The 12 films that contain tantalum in the table are listed with their density of states near the Fermi level and work function. These were obtained from calculations with r2SCAN in VASP. Before these calculations, the structures were relaxed with PBEsol.

| crystal | crystal structure | film | DOS within 0.2 eV of the Fermi level (states/eV per atom) | work function (eV) |
|---|---|---|---|---|
| TaNb2CN2(010) | Imm2 | 4.4 Å | 0.3 | 3.09 |
| TaB(001) | Cmcm | 6.3 Å | 0.3 | 3.64 |
| TaVC(11-20) | P3m1 | 4.5 Å | 0.8 | 3.68 |
| TaMoN2(11-20) | P3m1 | 9.2 Å | 0.3 | 3.74 |
| ZrTaN2(010) | C2/m | 4.6 Å | 0.6 | 3.89 |
| TaNbC2(11-20) | P-6m2 | 4.5 Å | 0.5 | 3.94 |
| TaP(11-20) | WC type | 11.5 Å | 0.3 | 4.08 |
| HfTaN2(11-20) | P-6m2 | 4.5 Å | 0.6 | 4.14 |
| Hf3Ta2NbSi4(100) | – | 14 Å, Nb at the surface | 0.7 | 4.28 |
| Ta3SiGe5(001) | C2 | 13.4 Å | 0.6 | 4.40 |
| Ta2SeC(010) | Imm2 | 9.7 Å | 0.5 | 4.57 |
| TaWO4(110) | I4_1md | 9.8 Å | 0.2 | 4.98 |

No clear connection between the density of states near the Fermi level and the work function can be seen here. The work function ranges from 3.09 eV for TaNb2CN2(010) to 4.98 eV for TaWO4(110).